# Calculated values of mean nearest-neighbour distance, effective hole mass and formation energy for crystals that contain gallium

The table below lists the mean nearest-neighbour distance, effective hole mass and formation energy of 12 crystals that contain gallium. I calculated all values with PBEsol+D3 in GPAW 26.7.0.

| crystal | structure | mean nearest-neighbour distance (Å) | hole mass (mₑ) | formation energy (eV/atom) |
|---|---|---|---|---|
| Al2Ga4As5P | P1 | 2.41 | 0.19 | -0.3525 |
| Ga2PBr | R3m | 2.48 | 0.48 | -0.2955 |
| GaB5P6 | P31m | 1.99 | 0.34 | -0.3390 |
| Ga2CdS4 | spinel | 2.45 | 0.65 | -0.7409 |
| GaB3N4 | P-43m | 1.65 | 0.70 | -0.8418 |
| GaInS2 | P-3m1 | 2.42 | 0.29 | -0.6504 |
| GaInS2 | R3m | 2.42 | 0.27 | -0.6518 |
| GaIn3H12 | R-3m | 1.84 | 0.36 | 0.2738 |
| Ga2BP3 | Cmc2_1 | 2.10 | 0.29 | -0.3322 |
| Al2Ga4AsP5 | P1 | 2.36 | 0.29 | -0.4219 |
| Ga3AsP2 | P3m1 | 2.38 | 0.16 | -0.3554 |
| Ga3AsP2 | Cm | 2.38 | 0.19 | -0.3478 |

Knowing the mean nearest-neighbour distance of a crystal in this table tells me little about its effective hole mass.